Computed density of states near the Fermi level, work function and surface energy of films that contain nickel

This table lists the density of states near the Fermi level, work function and surface energy of 9 films that contain nickel, as calculated with LDA in VASP 6.6.1.

```
crystal        crystal structure    film  DOS within 0.2 eV of the Fermi level (states/eV per atom)  work function (eV)  surface energy (J/m²)
LaNiBN(100)               P4/nmm   5.6 Å                                                      0.529               3.203                   1.92
Ni3Sn4(001)                 C2/m   9.9 Å                                                      0.549               4.570                   1.16
NbNiSi(110)         half-Heusler   3.9 Å                                                      1.288               4.597                   2.35
NiPdSiGe(010)             Pmn2_1  16.6 Å                                                      0.394               5.008                   1.72
NiPtGe2(010)              Pmc2_1  17.8 Å                                                      0.427               5.014                   2.05
NiSiAs(110)         half-Heusler   3.9 Å                                                      0.685               5.021                   0.99
Co3NiSi2(010)             P2_1/m   7.3 Å                                                      1.261               5.188                   2.85
Ni3Mo(100)                  Pmmn   4.1 Å                                                      0.803               5.338                   2.67
NiMo2B2(010)                Immm   6.7 Å                                                      0.462               5.367                   3.54
```

Density of states near the Fermi level ranges from 0.394 states/eV per atom for NiPdSiGe(010) to 1.288 states/eV per atom for NbNiSi(110). In these data, density of states near the Fermi level and surface energy do not appear to be related in any clear way. Averaged over the 4 crystals that contain silicon, the density of states near the Fermi level is 0.907 states/eV per atom. For the rest it is 0.554 states/eV per atom.